**Minimum direct gap and in-plane Young's modulus of single layers**

The table below lists the minimum direct gap and in-plane Young's modulus of 6 single layers. All values were calculated with PBE in CP2K 2026.2.

\begin{tabular}{lrr}
\hline
crystal & minimum direct gap (eV) & in-plane Young's modulus (N/m) \\
\hline
ZnCl2 & 4.447 & 31 \\
CdSnO2 & 2.668 & 20 \\
Al3P2N & 1.899 & 71 \\
InSbS3 & 1.466 & 21 \\
Ga3P2N & 0.911 & 74 \\
B3P2N & 0.909 & 164 \\
\hline
\end{tabular}

The in-plane Young's modulus and the minimum direct gap tended to move in opposite directions: where the in-plane Young's modulus was higher, the minimum direct gap was usually smaller. An exception to this tendency was ZnCl2: its in-plane Young's modulus was higher than that of CdSnO2 (31 N/m against 20 N/m), yet its minimum direct gap was larger (4.447 eV against 2.668 eV). The in-plane Young's modulus was highest for B3P2N, at 164 N/m, and lowest for CdSnO2, at 20 N/m. Averaged over the 3 crystals that contain phosphorus, the in-plane Young's modulus was 103 N/m, compared with 24 N/m for the remaining crystals.